Computed band gap and effective electron mass for crystals that contain phosphorus

For 6 crystals that contain phosphorus, the table gives the band gap and effective electron mass as obtained from r2SCAN calculations carried out with the unnamed plane-wave code. The geometries entering these calculations come from an earlier relaxation with r2SCAN+rVV10. No calculation enters the mean atomic mass. It follows from the formula of each crystal.

| crystal | band gap (eV) | electron mass (mₑ) | mean atomic mass (u) |
|---|---|---|---|
| B6P5N (P-62m) | 0.56 | 0.212 | 19 |
| GePS3 (Pc) | 2.38 | 0.683 | 40 |
| SiPS3 (Pc) | 1.87 | 0.704 | 31 |
| SnPS3 (Pc) | 2.17 | 0.720 | 49 |
| ScPbPI2 (P-6m2) | 1.05 | 0.902 | 107 |
| YPbPI2 (P-6m2) | 0.92 | 1.106 | 116 |

The effective electron mass ranges from 0.212 mₑ for B6P5N to 1.106 mₑ for YPbPI2. There is a general tendency in the table for the mean atomic mass to be higher when the effective electron mass is larger.

SiPS3 and GePS3 go against this trend. SiPS3 has the larger effective electron mass of the two (0.704 mₑ against 0.683 mₑ), yet its mean atomic mass, 31 u, is lower than that of GePS3, 40 u. Only one element differs between the members of the series SiPS3 0.704 mₑ, GePS3 0.683 mₑ, SnPS3 0.720 mₑ, moving down a group, and the effective electron mass goes up at some steps and down at others.